In this exercise we look at 7 crystals of space group P1. Their density and band gap were calculated with PBE, using the unnamed code, and are listed in the table.

```
crystal         density (g/cm³)  band gap (eV)
Ti7Al5Re8                  10.6            0.0
Rh3Os5                     18.4            0.0
As                          4.6            0.0
AlInTl2B4Sb4P4              5.4            0.1
AlIn2N3                     5.9            0.8
Al3S4I                      2.2            2.4
K2NaBCl6                    1.9            4.8
```

On the whole, the density is lower where the band gap is larger. Compare AlIn2N3 with As. The band gap of AlIn2N3 is larger (0.8 eV against 0.0 eV), while its density is higher (5.9 g/cm³ against 4.6 g/cm³).